**Crystals of space group Cmmm compared by density of states near the Fermi level and Fermi velocity**

For 14 crystals of space group Cmmm the table gives density of states near the Fermi level and Fermi velocity. The numbers were calculated with r2SCAN, run in VASP. The atoms sit where a prior PBEsol relaxation put them. Mean atomic mass is read off the composition, so it is not a result of the runs.

| crystal | DOS within 0.2 eV of the Fermi level (states/eV per atom) | mean atomic mass (u) | mean Fermi velocity (×10⁵ m/s) |
|---|---|---|---|
| MnFe3 | 0.65 | 56 | 3.713 |
| TiTa | 1.62 | 114 | 3.762 |
| Cu3Rh | 0.69 | 73 | 4.090 |
| Co2NiPd | 0.72 | 71 | 4.312 |
| HfTa | 1.51 | 180 | 4.360 |
| CoCu | 0.64 | 61 | 4.528 |
| TiMo | 1.09 | 72 | 4.780 |
| Fe2PdPt | 0.58 | 103 | 4.802 |
| TaMn | 0.94 | 118 | 4.844 |
| ZrSi | 0.42 | 60 | 4.945 |
| Nb2WMo | 0.60 | 116 | 7.042 |
| WMo3 | 0.54 | 118 | 7.716 |
| Ag3Pt | 0.31 | 130 | 10.505 |
| Te | 0.52 | 128 | 16.544 |

The density of states near the Fermi level spans from Ag3Pt, at 0.31 states/eV per atom, to TiTa, at 1.62 states/eV per atom. On the whole, the crystals with a higher Fermi velocity are the ones with a lower density of states near the Fermi level. Compare HfTa and MnFe3. The Fermi velocity of HfTa is higher (4.360 ×10⁵ m/s against 3.713 ×10⁵ m/s), but its density of states near the Fermi level is higher (1.51 states/eV per atom against 0.65 states/eV per atom). Averaged over the 3 crystals that contain tantalum, the density of states near the Fermi level is 1.36 states/eV per atom, against 0.61 states/eV per atom for the rest. Same Fermi velocity roughly, 3.713 ×10⁵ m/s for MnFe3 and 3.762 ×10⁵ m/s for TiTa, but a clear gap in density of states near the Fermi level, 0.65 states/eV per atom against 1.62 states/eV per atom.